For 15 sulfur-doped crystals that contain nitrogen, the following table gives the maximum gap near the Fermi level, change in volume per atom, substitution energy and distance to the site's neighbours. All values were calculated with r2SCAN, using the unnamed code.

```
crystal        crystal structure                     defect  max. gap near the Fermi level (eV)  change in volume (%)  substitution energy (eV)  mean distance to neighbours (Å)
Sc2GaIn2N5                    Cm  S-doped, cell of 30 atoms                                 1.9                 5.726                       1.6                           2.5079
ScAlGa4N6                     Cm  S-doped, cell of 36 atoms                                 2.5                 3.756                       3.2                           2.3289
YSc2InN4                   I-4m2  S-doped, cell of 32 atoms                                 1.0                 3.490                       1.4                           2.5034
MgGeN2                      R-3m  S-doped, cell of 28 atoms                                 2.2                 6.757                       3.2                           2.3426
Sc4AlN5                     I4/m  S-doped, cell of 30 atoms                                 0.7                 3.704                       1.4                           2.4182
Ba3SrH6Se12N2                P-6  S-doped, cell of 24 atoms                                 0.9                −0.708                      −0.3                           1.6532
YSc5In2N8                    R3m  S-doped, cell of 48 atoms                                 1.0                 2.180                       0.9                           2.5143
MgZnSi2N4                   P2_1  S-doped, cell of 32 atoms                                 3.4                 4.806                       3.9                           2.2207
MgScGaSnN4                    Pm  S-doped, cell of 32 atoms                                 1.6                 4.385                       0.1                           2.4411
AlN                     wurtzite  S-doped, cell of 48 atoms                                 4.6                 3.261                       5.1                           2.2343
Sc4In3N7                    C2/m  S-doped, cell of 28 atoms                                 1.7                 3.911                       1.3                           2.5044
MnCN2                       R-3m  S-doped, cell of 32 atoms                                 1.5                 2.650                       3.0                           1.5865
Ge3N4                       P31c  S-doped, cell of 28 atoms                                 1.5                 2.951                       2.7                           2.3439
Si3Ge3N8                     P-6  S-doped, cell of 42 atoms                                 2.5                 3.135                       4.6                           2.2451
SrN6                        Fddd  S-doped, cell of 42 atoms                                 1.5                 2.507                       1.1                           1.7361
```

As a rule, though not always, the crystals whose maximum gap near the Fermi level is larger are also those whose substitution energy is higher. Not every pair fits, however. For S-doped MgScGaSnN4 and S-doped YSc2InN4 the maximum gap near the Fermi level is 1.6 eV and 1.0 eV, and the substitution energy is 0.1 eV and 1.4 eV, so the larger maximum gap near the Fermi level here goes with the lower substitution energy.

A similar departure is seen with S-doped Sc4In3N7 and S-doped MnCN2. The maximum gap near the Fermi level of S-doped Sc4In3N7 is larger than that of S-doped MnCN2, 1.7 eV against 1.5 eV, but its substitution energy, 1.3 eV, is lower than that of S-doped MnCN2, which is 3.0 eV. Averaged over the 3 crystals that contain germanium, the substitution energy is 3.5 eV. Over the remaining crystals it is 1.9 eV. No crystal in the table exceeds S-doped AlN in substitution energy, which reaches 5.1 eV there, and none falls below S-doped Ba3SrH6Se12N2, at −0.3 eV.

The defect energies are for neutral defects, with atoms exchanged with the pure elements.